Listed below are 16 arsenic-doped crystals together with their change in volume per atom and distance to the site's neighbours. These quantities were computed with PET-OMat-S, and the calculations were run in UPET 0.3.1.

| crystal | crystal structure | defect | change in volume (%) | mean distance to neighbours (Å) |
|---|---|---|---|---|
| NiPtSi | P-62m | As-doped, cell of 27 atoms | 1.090 | 2.58 |
| WSiGe | P4/nmm | As-doped, cell of 24 atoms | 0.979 | 2.69 |
| HfIrSi2 | Pmn2_1 | As-doped, cell of 32 atoms | 0.923 | 2.71 |
| NaAlSi | Cmme | As-doped, −1% biaxial strain in the (110) plane, cell of 24 atoms | 0.838 | 2.64 |
| W3Si5Ge | Cm | As-doped, cell of 27 atoms | 0.836 | 2.68 |
| Si5GeSn2 | R3m | As-doped, cell of 32 atoms | 0.793 | 2.60 |
| GeSn | P3m1 | As-doped, cell of 24 atoms | 0.719 | 2.69 |
| Sn2SeO3 | R-3m | As-doped, cell of 24 atoms | 0.709 | 2.67 |
| Mg6SeS5 | P3m1 | As-doped, cell of 48 atoms | 0.243 | 2.56 |
| Si4Ge5Sn | Cm | As-doped, cell of 30 atoms | 0.241 | 2.53 |
| Si3Ge3Sn2 | P3m1 | As-doped, cell of 32 atoms | 0.191 | 2.61 |
| SiGe | wurtzite | As-doped, cell of 36 atoms | 0.077 | 2.47 |
| AlAgTe2 | I-42d | As-doped, cell of 32 atoms | −1.515 | 2.50 |
| LaCuTeO | P4/nmm | As-doped, cell of 32 atoms | −1.593 | 2.44 |
| Zn5CdTe6 | Cm | As-doped, cell of 24 atoms | −1.733 | 2.44 |
| FeTe2 | Pnnm | As-doped, cell of 24 atoms | −1.760 | 2.46 |

A larger distance to the site's neighbours is, for the most part, accompanied by a larger change in volume per atom. As-doped GeSn and As-doped NiPtSi do not follow the tendency. The distance to the site's neighbours is 2.69 Å for As-doped GeSn and 2.58 Å for As-doped NiPtSi, so larger for As-doped GeSn, while the change in volume per atom of As-doped GeSn (0.719 %) is smaller than that of As-doped NiPtSi (1.090 %). The crystals As-doped SiGe and As-doped FeTe2 are almost equal in distance to the site's neighbours (2.47 Å and 2.46 Å) but distinctly different in change in volume per atom (0.077 % and −1.760 %).